The table below lists minimum direct gap, ionisation energy and electron affinity for 7 films that contain phosphorus, calculated with PBE+D3(BJ) in VASP 6.6.1. Before the calculations, each structure was relaxed with PBEsol.

| crystal | crystal structure | film | minimum direct gap (eV) | ionisation energy (eV) | electron affinity (eV) |
|---|---|---|---|---|---|
| BP(110) | zinc blende | 9.6 Å | 1.5 | 5.6 | 5.1 |
| Al2In2PN3(010) | Cm | 8.8 Å | 0.9 | 5.3 | 4.4 |
| Cd2PCl(11-20) | P3m1 | 8.6 Å | 0.9 | 5.3 | 4.4 |
| GaP(11-20) | wurtzite | 9.6 Å | 1.9 | 5.4 | 3.9 |
| Al3AsP2(11-20) | P3m1 | 3.9 Å | 2.3 | 5.9 | 3.8 |
| AlInAsP(11-20) | P3m1 | 4.1 Å | 2.1 | 5.7 | 3.6 |
| K2Be2AsP(11-20) | P-6m2 | 7.6 Å | 1.6 | 3.7 | 2.2 |

In most pairs of crystals, the one with the higher ionisation energy also has the larger minimum direct gap. An exception: Al2In2PN3(010) has an ionisation energy of 5.3 eV against 3.7 eV for K2Be2AsP(11-20), so the higher value, but a minimum direct gap of 0.9 eV against 1.6 eV, which is smaller. The 3 crystals that contain arsenic have a mean minimum direct gap of 2.0 eV. The others average 1.3 eV.